Calculated values of Young's modulus and density for 7 crystals that contain molybdenum follow. Method: PET-OMat-S, program: UPET.

| crystal | Young's modulus (GPa) | density (g/cm³) |
|---|---|---|
| MoSnS4 (Cmmm) | 77.6 | 4.35 |
| Li2CuMo2O8 (P-1) | 103.9 | 4.54 |
| Ti2Mo2Si3Ge (Pm) | 181.8 | 6.03 |
| Ti3MoN4 (Cmmm) | 335.2 | 6.31 |
| W3MoSi7Ge (Imm2) | 364.4 | 9.15 |
| TaNbMo2 (C2/m) | 163.5 | 11.43 |
| Ta3WMo2N6 (P3) | 347.0 | 12.39 |

Of all entries, W3MoSi7Ge reaches the highest Young's modulus (364.4 GPa), while MoSnS4 has the lowest (77.6 GPa). The density and the Young's modulus tend to increase together across the table. Counterexample: TaNbMo2, density 11.43 g/cm³, Young's modulus 163.5 GPa, against Ti3MoN4, density 6.31 g/cm³, Young's modulus 335.2 GPa. The density is higher for TaNbMo2, the Young's modulus lower.